Here we gather the calculated electron affinity, band gap and ionisation energy of 8 sheets that contain indium. Every value was obtained with PBEsol+D3 using GPAW. The structures used here were not relaxed with the same method but had been relaxed beforehand with PBE+D3(BJ).

```
crystal,form,electron affinity (eV),band gap (eV),ionisation energy (eV)
In2PBr,single layer,5.061,0.2,5.308
InBiSe3,single layer,5.144,0.6,5.720
GaInSe2,4 layers,4.846,0.6,5.461
InTe,3 layers,4.035,0.7,4.710
In2SeS,2 layers,4.909,1.1,5.979
InSe,2 layers,4.081,1.4,5.494
InClO,2 layers,5.200,2.5,7.676
InBr3,2 layers,4.584,2.6,7.216
```

InBr3 stands out with a band gap of 2.6 eV, the largest in the table, while the band gap of In2PBr, at 0.2 eV, is the smallest. A general trend links the two properties, in that a higher ionisation energy usually comes with a larger band gap. InBiSe3 and InTe run against this tendency. InBiSe3 has the higher ionisation energy (5.720 eV against 4.710 eV), while its band gap of 0.6 eV is smaller than the 0.7 eV of InTe.